For 17 crystals of space group R3m, the table lists Debye temperature and elastic constant C44. These are calculated values, obtained with Stillinger-Weber in LAMMPS 22 Jul 2025. The mean atomic masses come straight from the chemical formulae rather than from the calculations.

| crystal | elastic Debye temperature (K) | C44 (GPa) | mean atomic mass (u) |
|---|---|---|---|
| Zn4CdS5 | 317.98 | 25 | 53.42 |
| Zn4CdSe3S2 | 306.63 | 32 | 67.50 |
| Zn3CdSe3S | 301.62 | 31 | 72.19 |
| Zn7Se5S2 | 292.30 | 28 | 65.47 |
| ZnS | 289.25 | 21 | 48.72 |
| Zn2TeSe | 276.69 | 28 | 84.33 |
| Zn4HgSe2S3 | 271.05 | 28 | 71.62 |
| Cd5Se4S | 267.66 | 31 | 91.00 |
| Zn3Hg2S5 | 262.73 | 22 | 75.76 |
| Zn5Te4S | 248.27 | 23 | 86.94 |
| Cd5Te2SeS2 | 237.32 | 26 | 96.03 |
| ZnTe | 206.46 | 18 | 96.49 |
| Zn5Cd2Te7 | 203.41 | 17 | 103.21 |
| Hg2SeS | 182.70 | 19 | 128.05 |
| HgCdTe2 | 161.39 | 15 | 142.05 |
| Zn2Hg6Te6SeS | 158.59 | 15 | 138.18 |
| Hg4Te3Se | 143.80 | 14 | 158.02 |

Zn4CdSe3S2 has the highest elastic constant C44 in the table, at 32 GPa, and Hg4Te3Se the lowest, at 14 GPa. There is a general tendency for the elastic constant C44 to be higher where the Debye temperature is higher.

Zn4CdS5 goes against this: its Debye temperature is higher than that of Cd5Se4S (317.98 K against 267.66 K), yet its elastic constant C44 is lower (25 GPa against 31 GPa). If you take the 8 crystals that contain tellurium, their mean elastic constant C44 comes to 20 GPa, against 26 GPa for the remainder.